# Computed distance to the site's neighbours and change in volume per atom of selected point defects in crystals that contain tellurium

Listed are 16 point defects in crystals that contain tellurium together with their distance to the site's neighbours and change in volume per atom. The values were calculated in VASP 6.6.1 with rev-vdW-DF2.

```
crystal	crystal structure	defect	mean distance to neighbours (Å)	change in volume (%)
Sb4Te5Se	R3m	20% As	2.79	-5.975
Mo2Te3Se	P3m1	8.33% As, +1.5% biaxial strain in the (0001) plane	2.54	-2.627
ZrTeSe	P-6m2	25% Sb	3.08	-2.247
Ga4TeSe3	P6_3mc	12.5% Ge	2.70	-1.583
Ge2Sb2Te5	P-3m1	Mg-doped, cell of 36 atoms	3.00	-1.423
GeSb4Te7	P-3m1	8.33% Ti	2.86	-1.323
WMoTe2Se2	P3m1	12.5% P	2.42	-1.077
MoTe2	P6_3/mmc	Fe-doped, +2% biaxial strain in the (0001) plane, cell of 24 atoms	2.64	-0.858
W2Te2SeS	P3m1	25% Sb	2.85	-0.809
WMoTeSe3	P3m1	25% Sb	2.86	-0.565
GeSb2Te4	R3m	Ga-doped, cell of 28 atoms	2.84	-0.514
NbWTe2Se2	P3m1	12.5% As	2.56	-0.052
PtTeSe	P3m1	Cr-doped, cell of 27 atoms	2.60	0.211
HfTaTe4	P2/m	6.25% I	2.98	1.616
Mo4Te5Se3	Pm	12.5% Al	2.68	2.974
W5Te4Se2S4	Cm	10% Sb	2.73	3.319
```

Of all entries, the change in volume per atom is largest for W5Te4Se2S4 with 10% Sb and smallest for Sb4Te5Se with 20% As, the values being 3.319 % and −5.975 % respectively. No consistent relation between the distance to the site's neighbours and the change in volume per atom can be seen in these data. Ga4TeSe3 with 12.5% Ge and Mo4Te5Se3 with 12.5% Al have nearly the same distance to the site's neighbours, 2.70 Å and 2.68 Å, yet differ clearly in change in volume per atom, with −1.583 % against 2.974 %.